### A table of mean nearest-neighbour distance, lattice parameter c and density for crystals of space group C2/m

For this exercise we took 6 crystals of space group C2/m and calculated their mean nearest-neighbour distance, lattice parameter c and density with revPBE, using the unnamed plane-wave code. The results are in the table.

```
crystal     mean nearest-neighbour distance (Å)  c (Å)  density (g/cm³)
Te                                       3.0973  5.904            6.267
Li3AlGa2O6                               2.0176  5.188            4.306
Li3Al2GaO6                               1.9974  5.151            3.785
Ba2PbBiS6                                2.8162  7.534            4.962
Ba2PbBiO6                                2.3217  6.257            7.636
Se                                       2.6780  5.208            5.499
```

The largest mean nearest-neighbour distance in the table belonged to Te, with 3.0973 Å, and the smallest to Li3Al2GaO6, with 1.9974 Å. Next we compared the lattice parameter c with the mean nearest-neighbour distance. Crystals with a larger lattice parameter c mostly had a larger mean nearest-neighbour distance as well, though not in every case. Not all crystals followed this. Compared with Te, Ba2PbBiS6 had a larger lattice parameter c, 7.534 Å against 5.904 Å, and still a smaller mean nearest-neighbour distance, 2.8162 Å against 3.0973 Å.